**Calculated minimum direct gaps of crystals of space group P4/mmm that contain oxygen**

We computed the minimum direct gaps of 10 crystals of space group P4/mmm that contain oxygen at the PBEsol level in SIESTA, and the table gathers the values. Structural relaxation was carried out separately, with r2SCAN, ahead of these calculations. The mean atomic mass listed alongside is simply derived from each formula.

| crystal | mean atomic mass (u) | minimum direct gap (eV) |
|---|---|---|
| BaHf2PbO6 | 79.75 | 3.5 |
| ZrSnPb2O6 | 72.03 | 2.3 |
| KLaHf2O6 | 63.10 | 3.6 |
| BaHfGa2O6 | 55.13 | 2.5 |
| LaAl2BiO6 | 49.78 | 3.2 |
| KLaZr2O6 | 45.64 | 3.1 |
| CsKNb2O6 | 45.38 | 1.4 |
| Ca2HfTiO6 | 40.25 | 2.0 |
| KLaTi2O6 | 36.97 | 2.0 |
| Sr2CaTi3O9 | 33.53 | 2.2 |

KLaHf2O6 has the largest minimum direct gap in the table, at 3.6 eV, and CsKNb2O6 has the smallest minimum direct gap, at 1.4 eV. Broadly, where the minimum direct gap is larger, the mean atomic mass is higher too. The trend does not hold for LaAl2BiO6 and ZrSnPb2O6. Although the minimum direct gap of LaAl2BiO6 is larger (3.2 eV versus 2.3 eV), its mean atomic mass (49.78 u) is lower than that of ZrSnPb2O6 (72.03 u). A second exception is Sr2CaTi3O9, which has a larger minimum direct gap than CsKNb2O6 (2.2 eV against 1.4 eV), yet its mean atomic mass is lower than that of CsKNb2O6 (33.53 u against 45.38 u). Going down the group in the series KLaTi2O6 2.0 eV, KLaZr2O6 3.1 eV, KLaHf2O6 3.6 eV, the minimum direct gap rises at every step.